Worked example with point defects in crystals that contain oxygen: maximum atomic spin moment and distance to the site's neighbours

In this example, GPAW 26.7.0 and LDA were used to calculate the maximum atomic spin moment and distance to the site's neighbours for 8 point defects in crystals that contain oxygen, and the results are collected in the table below.

| crystal | crystal structure | defect | max. spin moment of an atom (μB) | mean distance to neighbours (Å) |
|---|---|---|---|---|
| Mg2TiO4 | spinel | 12.5% Cl | 0.439 | 2.400 |
| CrClO | – | 25% Se, sheet | 2.648 | 2.303 |
| SnSiO4 | Cmmm | 25% N | 0.308 | 2.038 |
| TiGeO4 | Cmmm | 25% N | 0.296 | 1.961 |
| SiO2 | P4_2/mnm | Nb-doped, cell of 24 atoms | 0.707 | 1.958 |
| MgZnGe2O6 | R3 | Al-doped, cell of 40 atoms | 0.060 | 1.902 |
| SiGeN2O | Cc | 25% Al | 0.082 | 1.817 |
| GeO2 | P3_221 | 16.7% Al | 0.159 | 1.751 |

The largest maximum atomic spin moment belongs to CrClO with 25% Se, at 2.648 μB. At the other end sits Al-doped MgZnGe2O6, whose maximum atomic spin moment of 0.060 μB is the smallest in the table. One trend stands out: when the distance to the site's neighbours is larger, the maximum atomic spin moment is in most cases larger too. Not every pair follows it. Compare SnSiO4 with 25% N and Nb-doped SiO2: the distance to the site's neighbours of SnSiO4 with 25% N is 2.038 Å, that of Nb-doped SiO2 is 1.958 Å, but for the maximum atomic spin moment we find 0.308 μB for SnSiO4 with 25% N and 0.707 μB for Nb-doped SiO2, so the maximum atomic spin moment of SnSiO4 with 25% N is smaller. On average, the maximum atomic spin moment is 0.149 μB for the 4 crystals that contain germanium and 1.026 μB for the remaining ones.